LDA calculations in GPAW 26.7.0 supply the band gap and lattice parameter a for the 8 crystals of space group P3m1 that contain sulfur of this table.

```
crystal     band gap (eV)   a (Å)
TiMoSe2S2            0.00  3.2508
ZnCu3S4              0.00  3.6027
Al2Ga2Se3S           0.85  3.6690
Zn3SeS2              1.57  3.7996
Zn3HgSeS3            0.15  3.8380
InAuS2               0.00  4.0786
Cd3SeS2              0.58  4.1209
Hg3SeS2              0.00  4.1738
```

Across these crystals, the band gap gives no clear guide to the lattice parameter a.

LDA usually gives band gaps below the measured values.